A table of volume per atom and density for crystals of space group Cmmm that contain oxygen

Here we summarize PBE calculations in the unnamed plane-wave code of the volume per atom and density for 10 crystals of space group Cmmm that contain oxygen. Note that the mean atomic mass comes from the formula alone, not from the calculations.

| crystal | volume per atom (Å³) | mean atomic mass (u) | density (g/cm³) |
|---|---|---|---|
| LaHfO | 19.8 | 111.13 | 9.3 |
| Al4O | 15.8 | 24.79 | 2.6 |
| CeHf3O8 | 13.6 | 66.97 | 8.2 |
| GeSn3O8 | 11.8 | 46.40 | 6.5 |
| Sr2SnO3 | 29.7 | 56.99 | 3.2 |
| MgZn3O4 | 10.0 | 35.56 | 5.9 |
| MgZn5O6 | 10.1 | 37.27 | 6.1 |
| SnO | 20.4 | 67.35 | 5.5 |
| TiSn3O8 | 12.1 | 44.33 | 6.1 |
| As3O2 | 17.5 | 51.35 | 4.9 |

As a rule, the volume per atom is larger where the mean atomic mass is higher, with some exceptions. Compare GeSn3O8 and Al4O. The mean atomic mass is higher for GeSn3O8 (46.40 u against 24.79 u), but the volume per atom of GeSn3O8 is smaller (11.8 Å³ against 15.8 Å³), contrary to the trend. A second exception is LaHfO against Sr2SnO3: LaHfO has the higher mean atomic mass (111.13 u against 56.99 u), yet its volume per atom of 19.8 Å³ is smaller than the 29.7 Å³ of Sr2SnO3. In this table, Sr2SnO3 has the largest volume per atom, at 29.7 Å³, and MgZn3O4 the smallest, at 10.0 Å³. PBE tends to give slightly larger volumes than measurements do, and hence slightly lower densities.